### Values of effective electron mass and minimum direct gap for crystals that contain boron

Here 13 crystals that contain boron are listed with effective electron mass and minimum direct gap. These values were calculated in CP2K with LDA. Relaxation of the structures was done separately, with PBE+D3(BJ). No calculation enters the mean atomic mass. It is fixed by the composition.

```
crystal    structure  electron mass (mₑ)  minimum direct gap (eV)  mean atomic mass (u)
AlB7N8          Amm2                0.58                     2.82                    13
AlB7N8          Pmm2                0.62                     2.66                    13
Al3GaB4N8       Pmm2                0.73                     2.36                    19
AlBN2             R3                0.47                     2.02                    16
AlB7N8            Cm                1.04                     1.98                    13
ScB7N8          Amm2                1.24                     1.58                    15
B4PN3           Imm2                0.32                     1.27                    15
B4PN3           Pmm2                0.29                     1.23                    15
AlB5P6          Amm2                0.17                     0.80                    22
InB7N8          Amm2                0.60                     0.73                    19
AlB5As6         Amm2                0.14                     0.68                    44
ScBN2             R3                0.40                     0.54                    21
Al3InB4N8       Pmm2                0.62                     0.54                    22
```

The table shows a tendency. As the minimum direct gap grows, the mean atomic mass mostly falls. One exception is Al3GaB4N8. Its minimum direct gap of 2.36 eV exceeds the 1.27 eV of B4PN3 (Imm2). Its mean atomic mass, 19 u, is nevertheless higher than the 15 u of B4PN3 (Imm2). AlBN2 and ScB7N8 form another exception. AlBN2 has the larger minimum direct gap of the two, at 2.02 eV against 1.58 eV. Its mean atomic mass, however, is higher than that of ScB7N8, at 16 u against 15 u.